To get a feel for how such data can be read, we start from a table of 8 point defects in crystals that contain cobalt. Their density of states near the Fermi level and maximum atomic spin moment were calculated with PBEsol in SIESTA. The geometry of each crystal was taken from a previous relaxation, which used r2SCAN as its method.

\begin{tabular}{lrrrr}
\hline
crystal & crystal structure & defect & DOS within 0.4 eV of the Fermi level (states/eV per atom) & max. spin moment of an atom (μB) \\
\hline
Co9Ge4B2 & I-42m & B vacancy, cell of 29 atoms & 1.077 & 0.662 \\
Co4SiGe & Pmc2\_1 & Ge-on-Co antisite (next to 8 Co, 2 Ge and 3 Si), cell of 24 atoms & 0.928 & 0.833 \\
NbAlCo2 & Heusler & Al vacancy, cell of 31 atoms & 0.629 & 0.854 \\
Co2B & I4/mcm & 25\% P & 1.058 & 0.881 \\
TaAlCo2 & Heusler & W-doped, cell of 32 atoms & 0.599 & 0.996 \\
Co & fcc & Zn-doped, cell of 27 atoms & 1.118 & 1.626 \\
Co7Rh3 & P3m1 & 14.3\% Fe & 1.285 & 2.525 \\
Fe2CoGe & F-43m & Ni-doped, cell of 32 atoms & 0.642 & 2.634 \\
\hline
\end{tabular}

Knowing the maximum atomic spin moment of a crystal in this table does not tell us much about its density of states near the Fermi level, since the two show no clear relation here. Of all the crystals listed, Ni-doped Fe2CoGe has the largest maximum atomic spin moment (2.634 μB) and the B vacancy in Co9Ge4B2 the smallest (0.662 μB).